The following data cover 12 crystals of three elements. Their formation energy and mean nearest-neighbour distance were calculated with PBEsol, using VASP 6.6.1. The mean atomic mass is not a calculated result but follows from the formula.

```
crystal,formation energy (eV/atom),mean nearest-neighbour distance (Å),mean atomic mass (u)
LaMg2Pt9 (R-3m),-0.63,2.7277,161.9
In3Ag2Au (Fmm2),-0.03,2.8211,126.2
Ta3VSe10 (P-4),-0.33,2.3386,98.8
Hf4AlN3 (P6_3/mmc),-1.61,2.3127,97.9
Hf2CN (Imma),-1.57,2.2692,95.7
Al2B3Sb5 (R3m),0.35,2.3692,69.5
HfCdO3 (C2/m),-2.53,2.0509,67.8
NbVNi6 (C2/m),-0.29,2.4728,62.0
AlNi4Si (P-6m2),-0.55,2.3193,48.3
Si2Ge9C5 (Pm),0.61,1.9693,48.1
VRuN2 (P-6),-0.39,1.9639,45.0
Mg3ZnO4 (P-43m),-2.38,1.9740,25.3
```

On the whole, a higher mean atomic mass goes with a larger mean nearest-neighbour distance. The tendency does not hold for Hf4AlN3 and NbVNi6. Here the crystal with the higher mean atomic mass, Hf4AlN3 (97.9 u against 62.0 u), has the smaller mean nearest-neighbour distance (2.3127 Å against 2.4728 Å). The largest mean nearest-neighbour distance in the table belongs to In3Ag2Au, at 2.8211 Å, and the smallest to VRuN2, at 1.9639 Å.